None of the values in this table are measured. The effective electron mass and band gap of these 16 crystals that contain oxygen come from GLLB-SC calculations carried out in GPAW. Keep in mind that the structures were not relaxed with the same method: the relaxation was done with PBEsol. One column is not a result of the calculations at all: the mean atomic mass is given by the formula.

| crystal | electron mass (mₑ) | mean atomic mass (u) | band gap (eV) |
|---|---|---|---|
| CO2 (P3_221) | 1.306 | 14.7 | 10.062 |
| SiO2 (Fddd) | 0.559 | 20.0 | 9.803 |
| Li2Si2O5 (Ccc2) | 0.602 | 16.7 | 9.242 |
| HfSi2O6 (C222) | 0.611 | 36.7 | 9.225 |
| Si3GeO8 (P-4) | 0.677 | 23.7 | 8.901 |
| CaCO3 (Pnma) | 1.386 | 20.0 | 7.396 |
| GeO2 (Ima2) | 0.576 | 34.9 | 6.675 |
| Zr3TiO8 (C222) | 1.191 | 37.5 | 5.495 |
| ZnSiO3 (C2/m) | 0.380 | 28.3 | 5.238 |
| LiNbZnO4 (P4_122) | 0.885 | 32.7 | 5.225 |
| Rb2HgO2 (I4/mmm) | 0.991 | 80.7 | 4.680 |
| NaNbO3 (R3m) | 0.791 | 32.8 | 4.503 |
| HfTi3O8 (C222) | 0.929 | 37.5 | 4.489 |
| NaCoO2 (R-3m) | 1.431 | 28.5 | 2.479 |
| Zn3CdO4 (P-43m) | 0.194 | 46.6 | 1.667 |
| InAgO2 (P6_3/mmc) | 0.333 | 63.7 | 1.385 |

Here mean atomic mass and band gap tend to go in opposite directions: where the mean atomic mass is higher, the band gap is mostly smaller. Zr3TiO8 and NaCoO2 run against this: Zr3TiO8 has the higher mean atomic mass (37.5 u against 28.5 u), yet its band gap is larger (5.495 eV against 2.479 eV). HfSi2O6 and ZnSiO3 form another exception. HfSi2O6 has the higher mean atomic mass (36.7 u against 28.3 u), yet its band gap is larger, with 9.225 eV compared with 5.238 eV for ZnSiO3. Averaged over the 5 crystals that contain silicon, the band gap is 8.482 eV, compared with 4.914 eV for the remaining ones. The band gap runs from 1.385 eV for InAgO2 up to 10.062 eV for CO2.